Fermi velocity, formation energy and lattice parameter a of crystals with the rock-salt structure

The table lists the Fermi velocity, formation energy and lattice parameter a of 6 crystals with the rock-salt structure, as calculated with r2SCAN+D3(BJ) in GPAW 26.7.0. No calculation is involved in the mean atomic mass, which is given by the formula of each crystal.

| crystal | mean Fermi velocity (×10⁵ m/s) | formation energy (eV/atom) | mean atomic mass (u) | a (Å) |
|---|---|---|---|---|
| BeTe | 6.9 | 0.112 | 68.31 | 5.322 |
| AlSb | 8.8 | 0.033 | 74.37 | 5.691 |
| CuTe | 9.8 | 0.004 | 95.57 | 5.418 |
| HgI | 6.9 | -0.301 | 163.75 | 6.440 |
| HgBr | 6.6 | -0.363 | 140.25 | 6.128 |
| AlP | 6.5 | -0.402 | 28.98 | 5.025 |

A general tendency is observed for the Fermi velocity and the formation energy to rise together. An exception is formed by CuTe and BeTe: CuTe has the higher Fermi velocity (9.8 ×10⁵ m/s against 6.9 ×10⁵ m/s), yet its formation energy is lower (0.004 eV/atom against 0.112 eV/atom). Among the crystals listed, CuTe has the highest Fermi velocity, at 9.8 ×10⁵ m/s, and AlP the lowest, at 6.5 ×10⁵ m/s.